Band gap and ionisation energy results for films that contain magnesium

The table below lists the band gap and ionisation energy of 8 films that contain magnesium, calculated with LDA in CP2K. All calculations used structures previously relaxed at the PBE level.

| crystal | crystal structure | film | band gap (eV) | ionisation energy (eV) |
|---|---|---|---|---|
| MgCdSe2(11-20) | P3m1 | 8.6 Å | 1.90 | 6.20 |
| Mg2Zn3SnSe3S3(10-10) | P31m | 18.1 Å | 1.18 | 4.91 |
| MgGeN2(010) | Pna2_1 | 16.6 Å | 2.08 | 5.79 |
| MgTe(10-10) | wurtzite | 4.0 Å | 2.73 | 6.09 |
| MgZnTe2(110) | Pmc2_1 | 3.9 Å | 2.42 | 5.85 |
| MgZnO2(11-20) | P3m1 | 4.9 Å | 2.03 | 5.97 |
| MgPbSeS(11-20) | R3m | 6.1 Å | 0.62 | 4.77 |
| MgZnCdO3(11-20) | P3m1 | 7.9 Å | 0.82 | 5.54 |

Of all entries, MgCdSe2(11-20) had the highest ionisation energy (6.20 eV) and MgPbSeS(11-20) the lowest (4.77 eV). Crystals with a higher ionisation energy generally had a larger band gap as well. Against the tendency, MgCdSe2(11-20) shows a higher ionisation energy than MgZnTe2(110) (6.20 eV vs. 5.85 eV), while its band gap is smaller (1.90 eV vs. 2.42 eV). The 3 crystals that contain selenium had a mean ionisation energy of 5.29 eV, the others one of 5.85 eV.